For 11 crystals of space group P2_1/c that contain oxygen, the volume per atom and formation energy were calculated with MACE-MPA-0 in MACE 0.3.16. The results are given below. The mean atomic mass is computed from the formula and is not an output of the calculations.

```
crystal,mean atomic mass (u),volume per atom (Å³),formation energy (eV/atom)
Pb2O3,92.48,16.398,-1.135
TaIrO4,72.86,10.606,-1.846
IrRuO4,59.55,10.108,-0.956
Sn2O3,57.08,14.565,-1.590
La2ScInO6,53.36,13.962,-3.190
BaSc2ZrO6,41.45,15.804,-3.324
K2Zn2O3,36.71,15.680,-1.479
YScTi2O6,32.56,12.034,-3.182
MgSc2ZrO6,30.14,11.439,-3.378
Zn3P2O8,29.70,12.934,-2.094
RbPH2O4,22.81,14.199,-2.009
```

At 16.398 Å³, the volume per atom of Pb2O3 is the largest in the set. The volume per atom of IrRuO4, 10.108 Å³, is the smallest. Knowing the volume per atom of a crystal here says little about its formation energy. The volume per atom is almost equal for La2ScInO6 and RbPH2O4, at 13.962 Å³ and 14.199 Å³. Their formation energy differs clearly, with -3.190 eV/atom against -2.009 eV/atom.